# Crystals of space group Pmmm that contain nitrogen: density, formation energy and mean nearest-neighbour distance

In this section we compare 8 crystals of space group Pmmm that contain nitrogen. With SevenNet-0 in SevenNet, we calculate their density, formation energy and mean nearest-neighbour distance, which the table lists. Unlike the other columns, the mean atomic mass is not a calculated result but follows from the formula.

```
crystal	mean atomic mass (u)	density (g/cm³)	formation energy (eV/atom)	mean nearest-neighbour distance (Å)
Ti2NClF2	30.5	3.712	-2.31	2.0960
Ti2BrNF2	37.9	4.337	-2.20	2.1213
Ti2INF2	45.8	4.821	-2.04	2.1603
Y2ScInN4	49.2	5.963	-1.28	2.3603
ZrVN2	42.5	6.532	-1.24	2.1810
ScGa2InN4	44.4	6.566	-0.43	2.2191
Nb4CN3	53.2	7.920	-0.85	2.1957
HfVN2	64.4	10.161	-1.31	2.1485
```

Y2ScInN4 has the largest mean nearest-neighbour distance in the table (2.3603 Å), and Ti2NClF2 has the smallest mean nearest-neighbour distance (2.0960 Å). Most crystals follow one pattern here: the larger the mean nearest-neighbour distance, the higher the formation energy. Y2ScInN4 does not follow this trend. Its mean nearest-neighbour distance is larger than that of Nb4CN3 (2.3603 Å against 2.1957 Å), but its formation energy is lower (-1.28 eV/atom against -0.85 eV/atom). Calculations of this kind do not show whether all of these crystals can be made, and some of them exist only on paper.